Films that contain phosphorus: band gap, surface energy, ionisation energy and electron affinity

For this table we took 11 films that contain phosphorus and ran LDA calculations in VASP 6.6.1 to get their band gap, surface energy, ionisation energy and electron affinity.

```
crystal	crystal structure	film	band gap (eV)	surface energy (J/m²)	ionisation energy (eV)	electron affinity (eV)
BP(110)	zinc blende	9.5 Å	0.3	2.4	5.7	5.372
Ga5AsP2N2(11-20)	R3m	7.2 Å	1.0	0.5	5.4	4.445
AlInAsP(11-20)	R3m	10.1 Å	0.8	0.7	5.4	4.573
AlIn2As2P(010)	Cm	8.2 Å	1.2	0.8	5.4	4.230
Ga2AsP(11-20)	R3m	7.8 Å	0.9	0.9	5.3	4.374
B3SbAsP(11-20)	P3m1	6.8 Å	0.2	1.5	5.3	5.060
ZnSnP2(110)	I-42d	7.9 Å	0.6	0.9	5.3	4.745
In2SbP(11-20)	P3m1	8.7 Å	1.1	0.5	5.1	4.074
In5SbAs2P2(100)	I-4m2	8.6 Å	0.7	0.6	4.9	4.246
GaP(0001)	R-3m	6.3 Å	1.5	1.1	4.8	3.352
Ba2PCl(11-20)	R-3m	4.6 Å	1.2	0.6	3.2	1.918
```

Of all the crystals, GaP(0001) had the largest band gap, 1.5 eV, and B3SbAsP(11-20) had the smallest band gap, 0.2 eV. When we lined up electron affinity against band gap, the crystals with a larger electron affinity mostly had a smaller band gap, though not in every case.

Ga5AsP2N2(11-20) and In5SbAs2P2(100) were among the cases that broke the trend. With 4.445 eV, Ga5AsP2N2(11-20) had an electron affinity that was larger than the 4.246 eV of In5SbAs2P2(100), and still its band gap of 1.0 eV was larger than the 0.7 eV of In5SbAs2P2(100). Averaged over the 3 crystals that contain gallium, the band gap came to 1.1 eV, and over the rest to 0.8 eV.